# Calculated density and mean nearest-neighbour distance for crystals that contain germanium

I ran PBE calculations in CP2K for 10 crystals that contain germanium. The table gives their density and mean nearest-neighbour distance. The mean atomic mass is not a result of the calculations. It follows from the formula.

\begin{tabular}{lrrr}
\hline
crystal & density (g/cm³) & mean atomic mass (u) & mean nearest-neighbour distance (Å) \\
\hline
Pt4GeSn (P-6m2) & 15.94 & 161.94 & 2.6796 \\
NbGe2 (Cmcm) & 7.67 & 79.39 & 2.6730 \\
IrMoSiGe (Pmm2) & 11.24 & 97.22 & 2.6173 \\
SiGeSn2 (P-4m2) & 4.81 & 84.53 & 2.6576 \\
Nb2GeSn (P3m1) & 7.40 & 94.29 & 2.8580 \\
Ge4Sn (R3m) & 5.13 & 81.85 & 2.5359 \\
ScAuGe (P6\_3mc) & 9.17 & 104.85 & 2.6949 \\
Ni2SiGe (Pmn2\_1) & 6.91 & 54.53 & 2.3262 \\
Ge2Pb2Te3Se (Pmmm) & 6.95 & 127.68 & 3.0854 \\
GeC3 (P-4m2) & 5.14 & 27.17 & 1.7332 \\
\hline
\end{tabular}

Crystals with a larger mean nearest-neighbour distance mostly have a higher mean atomic mass as well. It is a tendency, not a strict rule. NbGe2 is one case that doesn't fit. Its mean nearest-neighbour distance of 2.6730 Å is larger than the 2.6173 Å of IrMoSiGe. Its mean atomic mass of 79.39 u is lower than the 97.22 u of IrMoSiGe. The mean nearest-neighbour distance ranges from 1.7332 Å for GeC3 to 3.0854 Å for Ge2Pb2Te3Se.